Volume per atom and formation energy of crystals of three elements

The table lists volume per atom and formation energy for 14 crystals of three elements. All values were calculated with PBEsol in CP2K 2026.2.

```
crystal          structure  volume per atom (Å³)  formation energy (eV/atom)
HfSiO4                R-3m                   9.3                       -2.63
HfTa7N8               Cmmm                  10.5                       -1.32
NbSi4C5                R3m                  11.1                       -0.07
HfTiO4              I4_1md                  11.3                       -3.38
MgAl2C2              P-3m1                  11.5                        0.03
Cu4AuSn                 C2                  14.3                        0.04
BaSnO3    cubic perovskite                  14.7                       -2.18
TiNbRu2            Heusler                  14.9                       -0.46
MoPbO4              I4_1/a                  15.2                       -1.86
LiCrS2                C2/m                  15.2                       -1.13
Zn4SnSe5              R-3m                  20.2                       -0.40
AuPdSn2               P3m1                  21.8                       -0.30
LaCdGe               P-6m2                  25.5                       -0.57
BaWSe4              I4_1/a                  32.2                       -0.70
```

At the top for formation energy stands Cu4AuSn, with 0.04 eV/atom. At the bottom stands HfTiO4, with -3.38 eV/atom. No clear link between volume per atom and formation energy appears here. Split the table. The 4 crystals that contain oxygen average -2.51 eV/atom in formation energy, the remaining ones -0.49 eV/atom.